Calculated mean nearest-neighbour distance, formation energy and transverse speed of sound for 18 crystals of space group Cm are tabulated here. Method: PET-MAD-S 1.6, program: UPET.

\begin{tabular}{lrrr}
\hline
crystal & mean nearest-neighbour distance (Å) & formation energy (eV/atom) & transverse speed of sound (km/s) \\
\hline
Si7Ge2Sn3C2 & 2.1771 & 0.33 & 3.40 \\
Al5In2Sb3AsP3 & 2.4937 & -0.40 & 2.81 \\
Ga2B3N5 & 1.6358 & -0.81 & 6.30 \\
ZnCd4SeS4 & 2.4725 & -0.84 & 1.93 \\
MgZnHg6Se2S6 & 2.4866 & -0.48 & 1.49 \\
Ta5NbC3 & 2.1909 & -0.71 & 2.84 \\
SiGe & 2.3834 & 0.00 & 3.49 \\
InCd2SbS4Br2 & 2.5904 & -0.75 & 1.58 \\
HfSi3Ge2N8 & 1.8674 & -0.74 & 5.29 \\
SiGe3Sn2 & 2.4961 & 0.06 & 2.45 \\
Zn3Cd2SeS4 & 2.3885 & -0.91 & 2.30 \\
GaIn3P4 & 2.4617 & -0.39 & 2.74 \\
Mg10AlIn3 & 2.9114 & -0.10 & 2.67 \\
In5Sb2As3 & 2.6806 & -0.31 & 2.03 \\
Zr3NbMo2N6 & 2.2089 & -1.22 & 4.41 \\
Mg3Zn3Se5S & 2.4547 & -1.17 & 2.35 \\
GaIn2As2P & 2.4653 & -0.40 & 2.48 \\
Ca2Mg4AsN3 & 2.2612 & -0.89 & 4.03 \\
\hline
\end{tabular}

The transverse speed of sound tends to fall as the mean nearest-neighbour distance rises, with some exceptions. The comparison between Al5In2Sb3AsP3 and Zn3Cd2SeS4 breaks the pattern. The mean nearest-neighbour distance is 2.4937 Å for Al5In2Sb3AsP3 and 2.3885 Å for Zn3Cd2SeS4, but the transverse speed of sound of Al5In2Sb3AsP3, 2.81 km/s, is higher than the 2.30 km/s found for Zn3Cd2SeS4. Mg10AlIn3 against ZnCd4SeS4 breaks the tendency too. The mean nearest-neighbour distance of Mg10AlIn3 is larger (2.9114 Å vs. 2.4725 Å), but its transverse speed of sound, 2.67 km/s, is higher than the 1.93 km/s of ZnCd4SeS4. The transverse speed of sound is highest for Ga2B3N5 and lowest for MgZnHg6Se2S6, at 6.30 km/s and 1.49 km/s.